**Table of electron affinity, minimum direct gap, ionisation energy and surface energy for films that contain thallium**

Calculated values of electron affinity, minimum direct gap, ionisation energy and surface energy are given for 10 films that contain thallium. All calculations were carried out in GPAW at the PBE level.

<table>
<tr><th>crystal</th><th>crystal structure</th><th>film</th><th>electron affinity (eV)</th><th>minimum direct gap (eV)</th><th>ionisation energy (eV)</th><th>surface energy (J/m²)</th></tr>
<tr><td>TlAgSe(010)</td><td>Pnma</td><td>4.7 Å</td><td>2.96</td><td>0.95</td><td>3.902</td><td>0.157</td></tr>
<tr><td>TlBi(110)</td><td>zinc blende</td><td>5.0 Å</td><td>3.88</td><td>0.75</td><td>4.287</td><td>0.159</td></tr>
<tr><td>TlBiTe2(10-10)</td><td>R-3m</td><td>6.6 Å</td><td>4.29</td><td>0.19</td><td>4.432</td><td>0.320</td></tr>
<tr><td>InTlP2(11-20)</td><td>R3m</td><td>10.7 Å</td><td>4.51</td><td>0.54</td><td>5.056</td><td>0.490</td></tr>
<tr><td>KTlI2(110)</td><td>P4/mmm</td><td>12.2 Å</td><td>2.67</td><td>2.77</td><td>5.279</td><td>0.096</td></tr>
<tr><td>Tl2CdSnTe4(100)</td><td>I-42m</td><td>13.0 Å</td><td>4.51</td><td>0.90</td><td>5.329</td><td>0.113</td></tr>
<tr><td>CsTlI2(10-10)</td><td>P-3m1</td><td>4.5 Å</td><td>2.65</td><td>2.74</td><td>5.390</td><td>0.098</td></tr>
<tr><td>TlBr(001)</td><td>rock salt</td><td>10.2 Å</td><td>2.92</td><td>2.57</td><td>5.489</td><td>0.071</td></tr>
<tr><td>Tl6TeO6(0001)</td><td>R-3</td><td>7.5 Å</td><td>3.71</td><td>1.80</td><td>5.511</td><td>0.111</td></tr>
<tr><td>TaTlS3(010)</td><td>Pnma</td><td>7.1 Å</td><td>3.94</td><td>2.05</td><td>5.989</td><td>0.101</td></tr>
</table>

When the crystals are compared in pairs, the one with the larger minimum direct gap usually has the lower surface energy. This does not hold for TlAgSe(010) compared with Tl2CdSnTe4(100). With a larger minimum direct gap, 0.95 eV versus 0.90 eV, TlAgSe(010) nonetheless has a higher surface energy, 0.157 J/m² versus 0.113 J/m². The minimum direct gaps range from 0.19 eV for TlBiTe2(10-10) to 2.77 eV for KTlI2(110).